Below are the minimum direct gaps of 16 crystals of three elements. They were calculated, not measured. The method was PBE0@PBE, and the program was GPAW. The calculations used structures relaxed earlier with r2SCAN. The column of mean atomic mass was not calculated. It is derived from each formula.

```
crystal     structure  minimum direct gap (eV)  mean atomic mass (u)
ZrSiO4           R-3m                     4.01                  30.6
Bi5Sb3Se12         Pm                     2.13                 117.9
Si3GeO8            P3                     7.56                  23.7
TaNbO5         Pmc2_1                     5.34                  50.6
MgZnO2             Cm                     4.39                  30.4
NaNO2            Imm2                     5.34                  17.2
SnSiO4       P2_12_12                     5.18                  35.1
WSnO5          Pmn2_1                     3.66                  54.6
Ag3AsSe3          R3c                     2.49                  90.8
ZnHgS2            R3m                     2.01                  82.5
LiNbS3            R3c                     2.62                  39.2
ZnCd5S6            Cm                     2.87                  68.3
Zr7As4O8          P-1                     1.87                  56.1
Cd5HgS6          P3m1                     2.26                  79.6
Na3YBr6         Fm-3m                     4.94                  63.7
MgHgS2            R3m                     2.34                  72.3
```

In most pairs of crystals, the one with the larger minimum direct gap has the lower mean atomic mass. Compare Ag3AsSe3 with Zr7As4O8. Ag3AsSe3 has the larger minimum direct gap of the two, 2.49 eV against 1.87 eV. Its mean atomic mass is still higher, 90.8 u against 56.1 u. This pair is an exception. Si3GeO8 has the largest minimum direct gap of the table, 7.56 eV. Zr7As4O8 has the smallest, 1.87 eV. Split the table into the 3 crystals that contain silicon and the others. The mean minimum direct gap is 5.58 eV in the first group. It is 3.25 eV in the second.